Each of the 8 crystals of space group C2 in this table comes with its minimum direct gap, density, mean nearest-neighbour distance and effective hole mass, as calculated with PBE+D3 in CP2K.

| crystal | minimum direct gap (eV) | density (g/cm³) | mean nearest-neighbour distance (Å) | hole mass (mₑ) |
|---|---|---|---|---|
| Si3CO8 | 6.257 | 2.691 | 1.533 | 2.132 |
| As4S3O3 | 2.384 | 3.482 | 1.988 | 1.679 |
| MgGeSn2N4 | 0.948 | 5.314 | 2.053 | 0.805 |
| SiS2 | 2.241 | 1.992 | 2.143 | 1.293 |
| Sb4S3O3 | 1.737 | 4.654 | 2.219 | 0.906 |
| SiSe2 | 1.452 | 3.324 | 2.309 | 1.001 |
| Bi4S3O3 | 1.065 | 7.670 | 2.414 | 0.470 |
| Hg3SeS2 | 0.771 | 8.301 | 2.444 | 1.223 |

Of all the crystals here, Si3CO8 has the largest minimum direct gap (6.257 eV) and Hg3SeS2 the smallest (0.771 eV). The minimum direct gap generally moves against the density. Crystals with a higher density mostly show a smaller minimum direct gap, even if not all of them do.

Si3CO8 and SiS2 go against this trend. Si3CO8 has the higher density (2.691 g/cm³ against 1.992 g/cm³), yet its minimum direct gap is larger, at 6.257 eV against 2.241 eV. Down the group, the minimum direct gap drops steadily: As4S3O3 2.384 eV, Sb4S3O3 1.737 eV, Bi4S3O3 1.065 eV. Split the table in two. The 3 crystals that contain silicon average 3.317 eV in minimum direct gap, the others 1.381 eV.